**Calculated minimum direct gap and ionisation energy of films with (010) faces**

The table lists 8 films with (010) faces. For each, it gives the minimum direct gap and ionisation energy. The values were calculated with PBEsol in SIESTA 5.4.2. A prior relaxation with PBE supplied the crystal structures.

\begin{tabular}{lrrrr}
\hline
crystal & crystal structure & film & minimum direct gap (eV) & ionisation energy (eV) \\
\hline
ZrHfO4(010) & Pc & 5.1 Å & 3.38 & 7.07 \\
TaNbO5(010) & Cm & 9.6 Å & 1.97 & 6.03 \\
Si6GeC(010) & Cm & 3.7 Å & 0.79 & 4.93 \\
Ga3InAs4(010) & Cm & 6.2 Å & 0.94 & 5.24 \\
HfSnO4(010) & Cmmm & 13.8 Å & 1.58 & 7.24 \\
Al2Ga3SbAs4(010) & Imm2 & 4.1 Å & 1.22 & 4.92 \\
Si2GeSnC2(010) & Cm & 7.0 Å & 0.43 & 4.71 \\
HfTiS4(010) & Pc & 17.9 Å & 0.44 & 5.78 \\
\hline
\end{tabular}

ZrHfO4(010) had the largest minimum direct gap in the table, 3.38 eV. Si2GeSnC2(010) had the smallest, 0.43 eV. We saw a tendency in the table. Where the minimum direct gap was larger, the ionisation energy was mostly higher too. The tendency failed for Al2Ga3SbAs4(010) and HfTiS4(010). Al2Ga3SbAs4(010) had a larger minimum direct gap (1.22 eV against 0.44 eV). But its ionisation energy of 4.92 eV was lower than the 5.78 eV of HfTiS4(010).